Computed volume per atom, density of states near the Fermi level and Fermi velocity across crystals of space group Pmmm that contain iridium

Calculated with PBEsol in VASP, the volume per atom, density of states near the Fermi level and Fermi velocity of 15 crystals of space group Pmmm that contain iridium are collected in the table below.

```
crystal	volume per atom (Å³)	DOS within 0.2 eV of the Fermi level (states/eV per atom)	mean Fermi velocity (×10⁵ m/s)
InCuAgIr	15.4	0.275	6.775
AlNiCuIr	12.3	0.432	3.764
MnAlNiIr	12.8	0.441	4.055
CoIrRuW	13.2	0.527	4.689
Ta2AlIr	15.9	0.627	4.153
TaCoNiIr	12.8	0.653	2.768
NbCoNiIr	12.8	0.667	2.849
CoNiIrW	12.5	0.728	2.547
TiCoNiIr	12.2	0.857	2.954
CoIr3	13.2	1.081	4.091
CoNiIrMo	12.4	1.090	2.377
FeCoPdIr	12.7	1.128	3.043
AlCoNiIr	12.0	1.219	2.538
NiPtIr2	13.5	1.283	3.010
Ni2CuIr	11.7	1.411	2.042
```

- Where Fermi velocity is higher, volume per atom is usually larger too.
- One exception: AlNiCuIr has the higher Fermi velocity (3.764 ×10⁵ m/s against 2.768 ×10⁵ m/s for TaCoNiIr), yet its volume per atom (12.3 Å³) is smaller than that of TaCoNiIr (12.8 Å³).
- For the 10 entries that contain nickel, the mean volume per atom comes to 12.5 Å³. For the rest it is 14.1 Å³.
- Of all entries, Ta2AlIr has the largest volume per atom at 15.9 Å³, while Ni2CuIr has the smallest at 11.7 Å³.